For 6 crystals of space group Fm-3m, the bulk modulus, Drude plasma energy and product of resistivity and mean free path were calculated with PBEsol. The calculations were run in VASP 6.6.1, and the results are collected in the table below.

```
crystal,bulk modulus (GPa),Drude plasma energy (eV),resistivity × mean free path (×10⁻¹⁶ Ω m²)
Ta3Mo,225.9,8.47,4.912
Ta3V,203.3,8.24,4.105
VCr3,262.9,6.73,6.585
KLi3,8.8,4.98,14.380
K3Li,4.7,3.69,23.801
FeW3,288.3,3.54,18.338
```

There is no discernible relation between the bulk modulus and the product of resistivity and mean free path in these data. The bulk modulus ranges from 4.7 GPa for K3Li to 288.3 GPa for FeW3.